### Calculated density of states near the Fermi level, band gap and refractive index at 589 nm of crystals that contain aluminium

The density of states near the Fermi level, band gap and refractive index at 589 nm of 6 crystals that contain aluminium were calculated with GPAW at the PBEsol level and are collected in the table. Note on the columns: the mean atomic mass is taken from the formula, not calculated.

```
crystal            DOS within 0.2 eV of the Fermi level (states/eV per atom)  band gap (eV)  mean atomic mass (u)  refractive index at 589 nm
AlCuTe2 (R3m)                                                           0.10            0.0                  86.4                        3.56
TiAlCu6 (Pmm2)                                                          0.47            0.0                  57.0                        3.53
Al2Mo3 (P4/mbm)                                                         0.85            0.0                  68.4                        3.98
Mn4Al5Co (P4/mmm)                                                       0.47            0.0                  41.4                        2.30
Li2AlRh (F-43m)                                                         0.33            0.0                  35.9                        1.67
Al3Fe5 (Cmmm)                                                           0.97            0.0                  45.0                        3.07
```

The refractive index at 589 nm generally follows the mean atomic mass: where one is higher, the other is usually higher. The tendency does not hold for AlCuTe2 against Al2Mo3: the mean atomic mass is higher for AlCuTe2 (86.4 u against 68.4 u), whereas its refractive index at 589 nm is lower (3.56 against 3.98). Al2Mo3 has the highest refractive index at 589 nm in the table (3.98), and Li2AlRh the lowest refractive index at 589 nm (1.67).